Crystals that contain magnesium: calculated effective hole mass, band gap, effective electron mass and volume per atom

The table below lists the effective hole mass, band gap, effective electron mass and volume per atom of 15 crystals that contain magnesium, calculated with r2SCAN in VASP.

```json
[
  {"crystal": "MgAl2Se4 (I-42m)", "hole mass (mₑ)": 1.05, "band gap (eV)": 2.69, "electron mass (mₑ)": 0.22, "volume per atom (Å³)": 25.221},
  {"crystal": "Mg5Te3Se2 (R3m)", "hole mass (mₑ)": 0.56, "band gap (eV)": 2.42, "electron mass (mₑ)": 0.22, "volume per atom (Å³)": 30.560},
  {"crystal": "Mg4Ga2Ag2Se3S5 (P1)", "hole mass (mₑ)": 1.26, "band gap (eV)": 2.37, "electron mass (mₑ)": 0.22, "volume per atom (Å³)": 23.362},
  {"crystal": "Mg4TeSe3 (P3m1)", "hole mass (mₑ)": 0.54, "band gap (eV)": 2.30, "electron mass (mₑ)": 0.22, "volume per atom (Å³)": 27.940},
  {"crystal": "Ca3Mg5C16 (Fmmm)", "hole mass (mₑ)": 1.45, "band gap (eV)": 2.27, "electron mass (mₑ)": 0.47, "volume per atom (Å³)": 14.522},
  {"crystal": "Mg2TeS (P-4m2)", "hole mass (mₑ)": 0.61, "band gap (eV)": 2.19, "electron mass (mₑ)": 0.29, "volume per atom (Å³)": 27.662},
  {"crystal": "Mg2ZnCdO4 (Pmm2)", "hole mass (mₑ)": 1.32, "band gap (eV)": 1.92, "electron mass (mₑ)": 0.27, "volume per atom (Å³)": 10.481},
  {"crystal": "Mg3Zn2CdTe6 (Pm)", "hole mass (mₑ)": 0.33, "band gap (eV)": 1.78, "electron mass (mₑ)": 0.15, "volume per atom (Å³)": 32.223},
  {"crystal": "Mg3Zn2Cd4Se9 (Cm)", "hole mass (mₑ)": 0.34, "band gap (eV)": 1.69, "electron mass (mₑ)": 0.14, "volume per atom (Å³)": 26.504},
  {"crystal": "Mg4Cd3O7 (Imm2)", "hole mass (mₑ)": 1.50, "band gap (eV)": 1.69, "electron mass (mₑ)": 0.28, "volume per atom (Å³)": 13.597},
  {"crystal": "MgZn8CdSe10 (P3m1)", "hole mass (mₑ)": 0.50, "band gap (eV)": 1.54, "electron mass (mₑ)": 0.14, "volume per atom (Å³)": 23.669},
  {"crystal": "Ba3MgO4 (Pm-3m)", "hole mass (mₑ)": 0.87, "band gap (eV)": 1.09, "electron mass (mₑ)": 0.29, "volume per atom (Å³)": 19.179},
  {"crystal": "Mg3AsP (Cmme)", "hole mass (mₑ)": 0.54, "band gap (eV)": 0.86, "electron mass (mₑ)": 0.30, "volume per atom (Å³)": 22.329},
  {"crystal": "MgPb2Te2Se (I4mm)", "hole mass (mₑ)": 0.26, "band gap (eV)": 0.65, "electron mass (mₑ)": 0.18, "volume per atom (Å³)": 30.437},
  {"crystal": "MgCu2GeSe4 (I-4)", "hole mass (mₑ)": 0.30, "band gap (eV)": 0.52, "electron mass (mₑ)": 0.10, "volume per atom (Å³)": 22.619}
]
```

The largest effective hole mass in the table belongs to Mg4Cd3O7 (1.50 mₑ), the smallest to MgPb2Te2Se (0.26 mₑ). Where effective hole mass is larger, effective electron mass is usually larger too. One exception: Mg4Ga2Ag2Se3S5 has the larger effective hole mass (1.26 mₑ against 0.54 mₑ for Mg3AsP), yet its effective electron mass (0.22 mₑ) is smaller than that of Mg3AsP (0.30 mₑ). Mean effective hole mass: 1.23 mₑ for the 3 crystals that contain oxygen, 0.65 mₑ for all others.